Each row is one of 14 crystals of space group Fmm2 that contain oxygen. The volume per atom and maximum atomic spin moment come from calculations with PBE+U. The program was VASP.

\begin{tabular}{lrr}
\hline
crystal & volume per atom (Å³) & max. spin moment of an atom (μB) \\
\hline
Ba4V6MoO16 & 20.4 & 1.8 \\
Ba4Cr6MoO16 & 19.5 & 2.8 \\
Sr4Fe6WO16 & 18.9 & 4.2 \\
Ca4Fe6WO16 & 17.6 & 4.2 \\
Ca4Fe6ReO16 & 17.5 & 4.2 \\
Sr4Ni6WO16 & 17.5 & 2.0 \\
Ca4Cr7O16 & 16.7 & 2.9 \\
Ca4Ni6WO16 & 16.7 & 2.1 \\
Ca4Ni6SO16 & 15.0 & 2.1 \\
Sr2CrFeO5 & 14.2 & 4.2 \\
Ti4FeBi6O18 & 13.9 & 3.7 \\
Sr2V3Ag2O10 & 13.1 & 1.0 \\
Ca2Ta3Ni2O10 & 12.6 & 1.0 \\
Eu2MgTi3O9 & 11.6 & 6.6 \\
\hline
\end{tabular}

Do not look for a pattern between volume per atom and maximum atomic spin moment here. The table shows none. For the 4 crystals that contain nickel, the maximum atomic spin moment averages 1.8 μB. For all the others it averages 3.6 μB.